Crystals that contain gallium: effective hole mass and density

The table below lists the effective hole mass and density of 11 crystals that contain gallium, all calculated with r2SCAN+rVV10 in VASP 6.6.1.

```
crystal	hole mass (mₑ)	density (g/cm³)
GaB2PN2 (I-4m2)	0.3	4.33
Al2GaP2N (P3m1)	0.3	3.29
AlGa2B3As3N3 (P-62m)	0.2	4.03
GaBN2 (P-62m)	1.2	4.01
GaB2N3 (Fmm2)	1.1	3.62
Ga3InS4 (P3m1)	0.5	4.14
GaInS2 (P-3m1)	0.4	4.32
Ga2BN3 (Amm2)	2.9	4.61
ScAl4GaN6 (P3m1)	0.8	3.80
Ga2SeS (R3m)	0.4	4.50
Ga6AsN5 (R32)	0.3	5.15
```

Looking at the effective hole mass, the values span from 0.2 mₑ for AlGa2B3As3N3 to 2.9 mₑ for Ga2BN3. No clear trend links the density to the effective hole mass in the data shown here. For the 5 crystals that contain boron, the effective hole mass averages 1.1 mₑ, whereas the other crystals come to 0.5 mₑ on average.